# Comparison of volume per atom, density of states near the Fermi level and density across crystals that contain tin

Calculations with AM05 in VASP were carried out for 12 crystals that contain tin, and the resulting volume per atom, density of states near the Fermi level and density are tabulated below.

```
crystal    structure  volume per atom (Å³)  DOS within 0.2 eV of the Fermi level (states/eV per atom)  density (g/cm³)
Ni3CuSn2       P-6m2                13.719                                                      0.438              9.6
V2Sn          I4/mmm                15.339                                                      0.671              8.0
Cu3Ag3Sn2      P-6m2                16.116                                                      0.262              9.7
Nb6GaSn         Pm-3                17.629                                                      1.545              8.8
SnGeSiC         Pmm2                18.037                                                      0.297              5.3
Au2Sn         I4/mmm                19.238                                                      0.281             14.7
PtSn       NiAs type                19.952                                                      0.361             13.1
ThRu2Sn2      I4/mmm                21.010                                                      0.496             10.6
MgCu2SnS4      P-3m1                22.355                                                      0.574              3.7
InAuSn        I4/mmm                22.596                                                      0.438             10.5
AgSn3         I4/mmm                23.866                                                      0.459              8.1
Ge3Sn          P-4m2                26.048                                                      0.054              5.4
```

The volume per atom ranges from 13.719 Å³ for Ni3CuSn2 to 26.048 Å³ for Ge3Sn. When the density of states near the Fermi level is compared with the volume per atom, no consistent pattern is found for these crystals.